For 10 point defects in crystals that contain silicon, the change in volume per atom and distance to the site's neighbours were calculated with PET-MAD-S 1.6+D3(BJ), using UPET. The results are gathered in the table below.

| crystal | crystal structure | defect | change in volume (%) | mean distance to neighbours (Å) |
|---|---|---|---|---|
| SiC | P6_3mc | B-doped, cell of 32 atoms | 1.4 | 1.9102 |
| Si5GeN8 | I-4 | Al-doped, cell of 28 atoms | 1.4 | 1.8490 |
| Si4SnC5 | P3m1 | B-doped, cell of 40 atoms | 1.1 | 1.9476 |
| HfTiSi2C4 | P3m1 | Ga-doped, cell of 32 atoms | 1.0 | 2.0555 |
| TiSi2GeO8 | Pm | Ga-doped, cell of 48 atoms | 0.8 | 1.9332 |
| Si3Ge3N8 | Pm | 12.5% O | 0.5 | 1.8481 |
| RuSi | P2_13 | 6.25% Re | 0.3 | 2.6964 |
| Co4Si3Ge | R3 | 6.25% Ni | 0.2 | 2.5261 |
| Ca3SiO | Imma | 8.33% In | 0.1 | 2.6293 |
| SiGe2 | F222 | 5% As, −1% biaxial strain in the (110) plane | 0.1 | 2.4285 |

There is a tendency in the table for the distance to the site's neighbours to be smaller where the change in volume per atom is larger. An exception is B-doped Si4SnC5. Its change in volume per atom (1.1 %) is larger than that of Si3Ge3N8 with 12.5% O (0.5 %), while its distance to the site's neighbours (1.9476 Å) is larger than that of Si3Ge3N8 with 12.5% O (1.8481 Å). A further exception is RuSi with 6.25% Re compared with SiGe2 with 5% As: its change in volume per atom is larger (0.3 % against 0.1 %), yet its distance to the site's neighbours is larger (2.6964 Å against 2.4285 Å). If we take the 3 crystals that contain carbon, their mean change in volume per atom is 1.2 %. For the remaining crystals it is 0.5 %.